# Results for films with (11-20) faces that contain oxygen: ionisation energy, minimum direct gap and electron affinity

Calculations with HSE06@PBE in GPAW 26.7.0 provide the ionisation energy, minimum direct gap and electron affinity of 14 films with (11-20) faces that contain oxygen, which are set out in the table below. The crystal structures used in these calculations had previously been relaxed with PBE.

```
crystal           crystal structure                    film  ionisation energy (eV)  minimum direct gap (eV)  electron affinity (eV)
CsKO(11-20)                       –   8 Å, K at the surface                   2.997                      1.7                    1.29
YBiO3(11-20)                   P3m1                   5.6 Å                   5.113                      3.5                    1.62
Y2O3(11-20)                   P-3m1                   9.2 Å                   5.445                      4.1                    1.31
Li2IrReO6(11-20)                R-3                   5.1 Å                   5.873                      1.7                    4.25
MgZnO2(11-20)                 P-6m2                   7.0 Å                   6.293                      3.9                    3.36
BaCO3(11-20)                    R3m                   8.1 Å                   6.445                      5.6                    1.00
MgBe3O4(11-20)                 P3m1                   4.3 Å                   7.271                      5.3                    1.93
MgZn3O4(11-20)                 P3m1                   6.6 Å                   7.425                      3.5                    3.96
Na2TaNbO6(11-20)                R-3                  11.1 Å                   7.608                      4.7                    2.98
LiTaO3(11-20)                   R3c                  10.4 Å                   7.856                      5.3                    2.58
Y2Al2SO5(11-20)                   –  11 Å, S at the surface                   8.227                      4.6                    3.66
PbSbAsO6(11-20)                P312                  10.4 Å                   8.263                      3.9                    4.42
Li2NbSbO6(11-20)                R-3                  10.4 Å                   8.483                      3.9                    4.55
Li2WGeO6(11-20)                 R-3                   7.6 Å                   8.643                      3.7                    4.91
```

Within this set, Li2WGeO6(11-20) has the largest electron affinity, at 4.91 eV, whereas BaCO3(11-20) has the smallest electron affinity, at 1.00 eV. There is a general tendency for the electron affinity to increase along with the ionisation energy: a higher ionisation energy usually goes together with a larger electron affinity.

The comparison between LiTaO3(11-20) and Li2IrReO6(11-20) does not fit this picture. The ionisation energy of LiTaO3(11-20) is 7.856 eV, higher than the 5.873 eV of Li2IrReO6(11-20), but the electron affinity of LiTaO3(11-20) is smaller, at 2.58 eV compared with 4.25 eV. Averaging the electron affinity separately gives 4.07 eV for the 4 crystals that contain lithium and 2.55 eV for the rest of the table.